In this experiment 11 crystals of space group I-42d were calculated with SevenNet-0 in SevenNet 0.13.0, and their bulk modulus and transverse speed of sound are set out below. The column of mean atomic mass derives from the formula alone, not from the calculations.

```
crystal  mean atomic mass (u)  bulk modulus (GPa)  transverse speed of sound (km/s)
MgSiN2                   20.1               173.1                              5.31
B2PN                     16.7               169.7                              4.99
MgSiP2                   28.6                70.3                              3.37
Si2PbN4                  45.6               151.4                              3.02
CdSiP2                   50.6                68.7                              2.48
MgSiAs2                  50.6                58.5                              2.38
CdGeP2                   61.7                60.9                              2.16
GaInAs2                  83.6                47.9                              1.99
LiGaSe2                  58.7                31.8                              1.91
MnCdSe2                  81.3                52.6                              1.70
CdGeAs2                  83.7                48.7                              1.52
```

Sorting the table by transverse speed of sound shows the mean atomic mass decreasing for the most part. An exception is MgSiN2: its transverse speed of sound is higher than that of B2PN (5.31 km/s against 4.99 km/s), yet its mean atomic mass is higher (20.1 u against 16.7 u). The transverse speed of sound ranges from 1.52 km/s for CdGeAs2 to 5.31 km/s for MgSiN2. Replacing one element by the next member down its group lowers the transverse speed of sound each time (MgSiN2 5.31 km/s, MgSiP2 3.37 km/s, MgSiAs2 2.38 km/s). Dividing the table by whether the crystals contain nitrogen gives a mean transverse speed of sound of 4.44 km/s for the 3 that do and 2.19 km/s for those that do not.